This table contains calculated values of volume per atom, maximum zone-centre phonon frequency without LO shift, minimum direct gap and minimum optical phonon frequency for 10 crystals that contain boron. All calculations were done in the unnamed code using PBEsol.

\begin{tabular}{lrrrr}
\hline
crystal & volume per atom (Å³) & max. phonon at Γ, no LO shift (cm⁻¹) & minimum direct gap (eV) & min. optical phonon at Γ (cm⁻¹) \\
\hline
Sc2In2BN5 (Cm) & 12.0 & 1107.78 & 0.76 & -313.9 \\
InBN2 (Cm) & 10.1 & 1041.27 & 0.87 & 83.0 \\
In3BN4 (Pm) & 12.8 & 1003.98 & 0.20 & -477.8 \\
B2PN (Pmn2\_1) & 8.5 & 995.81 & 0.62 & 201.8 \\
NbBO4 (I4\_1/amd) & 8.8 & 971.90 & 2.78 & 140.7 \\
AlBP2 (R3m) & 15.8 & 706.32 & 1.45 & 128.7 \\
Al2GaInBP5 (R3m) & 19.5 & 705.24 & 0.16 & 48.2 \\
GaBAs2 (R3m) & 17.9 & 638.20 & 0.35 & 82.1 \\
AlCu2BS4 (I-4) & 15.8 & 618.54 & 1.80 & 89.8 \\
ScBAsP (R3m) & 18.5 & 613.96 & 0.69 & 19.1 \\
\hline
\end{tabular}

- The maximum zone-centre phonon frequency without LO shift is highest for Sc2In2BN5 (1107.78 cm⁻¹) and lowest for ScBAsP (613.96 cm⁻¹).
- Crystals with a larger volume per atom mostly have a lower maximum zone-centre phonon frequency without LO shift.
- One exception is Sc2In2BN5. Its volume per atom is larger than that of B2PN (12.0 Å³ against 8.5 Å³), but its maximum zone-centre phonon frequency without LO shift, 1107.78 cm⁻¹, is higher than that of B2PN, 995.81 cm⁻¹.
- The same kind of exception occurs for In3BN4 and NbBO4. Although In3BN4 has the larger volume per atom of the two (12.8 Å³ against 8.8 Å³), its maximum zone-centre phonon frequency without LO shift is higher: 1003.98 cm⁻¹ against 971.90 cm⁻¹.
- The 4 crystals that contain nitrogen have a mean maximum zone-centre phonon frequency without LO shift of 1037.21 cm⁻¹. For the others, the mean is 709.03 cm⁻¹.

Negative entries in the phonon table represent imaginary frequencies, which show that the structure is not stable in the form given.